Crystals of space group F-43m that contain palladium compared by volume per atom, formation energy and density of states near the Fermi level

Using PBE in VASP 6.6.1, we obtained the volume per atom, formation energy and density of states near the Fermi level of 12 crystals of space group F-43m that contain palladium. The table shows them.

```
crystal,volume per atom (Å³),formation energy (eV/atom),DOS within 0.2 eV of the Fermi level (states/eV per atom)
LuZnAlPd,17.5,-0.622,0.411
LiMgHgPd,17.3,-0.447,0.359
HfPd5,16.5,-0.398,0.709
CuPdPtSn,16.0,-0.354,0.414
GaNiCuPd,13.1,-0.318,0.543
LiPdRhBi,16.8,-0.293,0.787
AgPd2Sn,17.3,-0.256,0.414
MnNiPdGe,13.8,-0.230,0.581
AuPdPtSn,17.5,-0.216,0.419
Au2PdSn,18.5,-0.183,0.351
TaPd5,16.0,-0.094,0.513
AgAu2Pd,17.3,-0.060,0.303
```

For formation energy, AgAu2Pd stands at the top with -0.060 eV/atom. LuZnAlPd stands at the bottom with -0.622 eV/atom. Here, knowing the density of states near the Fermi level says little about the formation energy. The 3 crystals that contain gold have a mean formation energy of -0.153 eV/atom. The others have a mean of -0.335 eV/atom. The density of states near the Fermi level of LuZnAlPd (0.411 states/eV per atom) is close to that of AuPdPtSn (0.419 states/eV per atom). The formation energy, however, is -0.622 eV/atom for LuZnAlPd and -0.216 eV/atom for AuPdPtSn. Some of these crystals exist only on paper. The calculations do not show whether all of them can be made.